Overview of band gap, electron affinity and ionisation energy in single layers

Below are the band gap, electron affinity and ionisation energy of 10 single layers. All values come from LDA calculations run in SIESTA. The calculations use geometries relaxed earlier with PBE+D3(BJ).

\begin{tabular}{lrrr}
\hline
crystal & band gap (eV) & electron affinity (eV) & ionisation energy (eV) \\
\hline
Ga3Te2Se & 1.6 & 3.63 & 5.202 \\
MoSe2 & 1.6 & 4.17 & 5.740 \\
MnBi2Te4 & 0.6 & 4.21 & 4.839 \\
As2Te3 & 0.7 & 4.25 & 4.933 \\
Bi2Te3 & 1.0 & 4.58 & 5.600 \\
CrBr2 & 0.2 & 4.76 & 4.967 \\
InS & 1.8 & 4.76 & 6.537 \\
CaAsTe3 & 0.7 & 5.08 & 5.804 \\
NaLiNb2Br12 & 1.4 & 5.38 & 6.745 \\
Li2ReCl6 & 0.8 & 5.69 & 6.448 \\
\hline
\end{tabular}

Across the table, Li2ReCl6 is at the top end of the electron affinity range with 5.69 eV, and Ga3Te2Se is at the bottom end with 3.63 eV. Crystals with a larger electron affinity tend to have a higher ionisation energy as well, though not without exception. CrBr2 is an exception to this: its electron affinity is larger than that of MoSe2 (4.76 eV against 4.17 eV), yet its ionisation energy is lower (4.967 eV against 5.740 eV). Crystals that contain tellurium, 5 in total, average 4.35 eV in electron affinity, compared with 4.95 eV for the remaining ones.